The table lists the volume per atom and density of 7 crystals that contain tantalum, calculated with r2SCAN in GPAW. The mean atomic mass came from the formula, not from the calculations.

| crystal | structure | volume per atom (Å³) | density (g/cm³) | mean atomic mass (u) |
|---|---|---|---|---|
| TaMo7N8 | P3m1 | 10.1 | 9.9 | 60 |
| TaNbCo3Ru3 | P4mm | 13.2 | 11.8 | 94 |
| Ta3NbN4 | C2 | 10.8 | 13.3 | 86 |
| TiTa7Al2C6 | P3m1 | 12.7 | 11.8 | 90 |
| ScTaPb2O6 | Amm2 | 13.8 | 8.8 | 74 |
| TaNbW2 | P2/m | 16.8 | 15.8 | 160 |
| TaNb3C4 | C2/m | 11.2 | 9.4 | 63 |

On the whole, the density rose with the mean atomic mass, though not in every case. This did not hold for ScTaPb2O6 and TaMo7N8. ScTaPb2O6 had a higher mean atomic mass (74 u, against 60 u for TaMo7N8), and yet its density was lower: 8.8 g/cm³ against 9.9 g/cm³. The atoms of ScTaPb2O6 were heavier, yet it was less dense than TaMo7N8. The reason was the volume per atom, 13.8 Å³ for ScTaPb2O6 and 10.1 Å³ for TaMo7N8. The mean density was 12.6 g/cm³ for the 4 crystals that contain niobium, against 10.2 g/cm³ for the rest.